This table covers 9 crystals that contain nitrogen. It shows band gaps. These were computed with PBE0, using VASP. The crystal structures were relaxed beforehand with rev-vdW-DF2. Unlike the other columns, the mean atomic mass is not computed. The formula gives it.

| crystal | band gap (eV) | mean atomic mass (u) |
|---|---|---|
| B2SbN (P-6m2) | 0.00 | 39.3 |
| Al2PN (P-6m2) | 1.97 | 24.7 |
| CaInH2N (P-6m2) | 2.25 | 34.2 |
| Al3Ga5N8 (Pmm2) | 3.86 | 33.9 |
| AlBN2 (P-6m2) | 4.38 | 16.5 |
| Al3B5N8 (Pmm2) | 4.92 | 15.4 |
| BN (P6_3/mmc) | 5.57 | 12.4 |
| BN (P-6m2) | 6.44 | 12.4 |
| BN (zinc blende) | 6.54 | 12.4 |

Compare mean atomic mass and band gap. In most cases, the crystal with the higher mean atomic mass has the smaller band gap. CaInH2N and Al2PN are one exception. The mean atomic mass of CaInH2N is higher (34.2 u against 24.7 u). But its band gap is larger (2.25 eV against 1.97 eV). The largest band gap in the table belongs to BN (zinc blende). The smallest belongs to B2SbN.